## Crystals of space group R3m: density and minimum direct gap

Here we turn to 9 crystals of space group R3m. Their density and minimum direct gap, as calculated with optB88-vdW in CP2K, are listed in the table that follows.

```json
[
  {"crystal": "NaLiBrCl", "density (g/cm³)": 2.8, "minimum direct gap (eV)": 4.5},
  {"crystal": "Sc2GeS4", "density (g/cm³)": 3.2, "minimum direct gap (eV)": 0.9},
  {"crystal": "Al6GaSbAs6", "density (g/cm³)": 3.9, "minimum direct gap (eV)": 0.2},
  {"crystal": "LiYI2F2", "density (g/cm³)": 4.1, "minimum direct gap (eV)": 1.4},
  {"crystal": "GaAlN2", "density (g/cm³)": 4.6, "minimum direct gap (eV)": 2.5},
  {"crystal": "ZrTiGe2O6", "density (g/cm³)": 4.7, "minimum direct gap (eV)": 2.8},
  {"crystal": "AlGa4As5", "density (g/cm³)": 4.7, "minimum direct gap (eV)": 0.2},
  {"crystal": "HfSeS", "density (g/cm³)": 6.8, "minimum direct gap (eV)": 1.1},
  {"crystal": "WSe2", "density (g/cm³)": 8.9, "minimum direct gap (eV)": 1.5}
]
```

Comparing the minimum direct gap with the density, we find no clear pattern connecting the two for these crystals.

These calculations do not show whether each crystal here can be made, and a few of them exist only on paper.